The table below lists the mean nearest-neighbour distance and electron affinity of 12 single layers, all calculated with PBEsol in VASP.

```
crystal       mean nearest-neighbour distance (Å)  electron affinity (eV)
B6P5N                                      1.7034                   3.978
Al3P2N                                     1.9577                   2.938
TiCdCl6                                    2.3769                   5.736
ZrTi2SnS8                                  2.4368                   5.842
TiSeS                                      2.4408                   5.814
In2S3                                      2.4721                   4.168
PtSn2Se4S2                                 2.5249                   4.694
CoBr2                                      2.5262                   5.857
ZrSn2Se5S                                  2.6366                   5.582
Mg2Cd2I5Cl3                                2.7336                   4.007
Bi2Sb2Te4SeS                               2.9213                   4.454
GeSb2Te4                                   2.9507                   4.169
```

Across these crystals, the mean nearest-neighbour distance and the electron affinity do not appear to be related in any obvious way. ZrTi2SnS8 and In2S3 have almost the same mean nearest-neighbour distance (2.4368 Å and 2.4721 Å), but their electron affinity differs clearly: 5.842 eV against 4.168 eV. In this set, B6P5N has the smallest mean nearest-neighbour distance, at 1.7034 Å, and GeSb2Te4 the largest mean nearest-neighbour distance, at 2.9507 Å.